**Computed minimum direct gap, ionisation energy and electron affinity of films with (11-20) faces**

Below are the minimum direct gap, ionisation energy and electron affinity of 14 films with (11-20) faces. All values were calculated at the PBE level with VASP 6.6.1. These values refer to structures relaxed beforehand with PBEsol.

| crystal | crystal structure | film | minimum direct gap (eV) | ionisation energy (eV) | electron affinity (eV) |
|---|---|---|---|---|---|
| Al2GaP3(11-20) | P3m1 | 5.8 Å | 0.58 | 5.58 | 5.124 |
| Hg2TeS(11-20) | R3m | 6.6 Å | 0.79 | 5.18 | 4.387 |
| Al2BAs3(11-20) | P3m1 | 3.8 Å | 1.54 | 5.44 | 3.921 |
| SiGe3(11-20) | P3m1 | 7.9 Å, H-capped | 1.74 | 4.70 | 3.269 |
| Zn2SeS(11-20) | R3m | 7.8 Å | 2.24 | 5.84 | 3.593 |
| La2O3(11-20) | P-3m1 | 3.9 Å | 3.03 | 4.03 | 1.335 |
| ZnSiN2(11-20) | R-3m | 8.5 Å | 1.31 | 5.25 | 3.942 |
| AgHF2(11-20) | R-3m | 5.6 Å | 2.04 | 5.87 | 3.834 |
| Pb2SeS(11-20) | R-3m | 8.5 Å | 1.25 | 4.60 | 3.413 |
| Ge2Sn(11-20) | P3m1 | 4.2 Å, H-capped | 1.96 | 4.88 | 3.269 |
| YAlO3(11-20) | P3m1 | 9.9 Å | 3.44 | 5.89 | 2.496 |
| Al2GaAs3(11-20) | P3m1 | 10.0 Å | 1.05 | 5.18 | 4.447 |
| AlInTeC(11-20) | R3m | 7.7 Å | 1.07 | 4.85 | 3.882 |
| Al2InAsP2(11-20) | P3m1 | 8.0 Å | 1.52 | 5.45 | 4.147 |

At the upper end of the minimum direct gap values is YAlO3(11-20) with 3.44 eV. At the lower end is Al2GaP3(11-20) with 0.58 eV. As a rule, though not without exceptions, a larger minimum direct gap goes together with a smaller electron affinity in this table. Compare Al2BAs3(11-20) with Pb2SeS(11-20). The minimum direct gap is 1.54 eV for Al2BAs3(11-20) and 1.25 eV for Pb2SeS(11-20), so it is larger for Al2BAs3(11-20), yet the electron affinity of Al2BAs3(11-20), 3.921 eV, is larger than the 3.413 eV of Pb2SeS(11-20).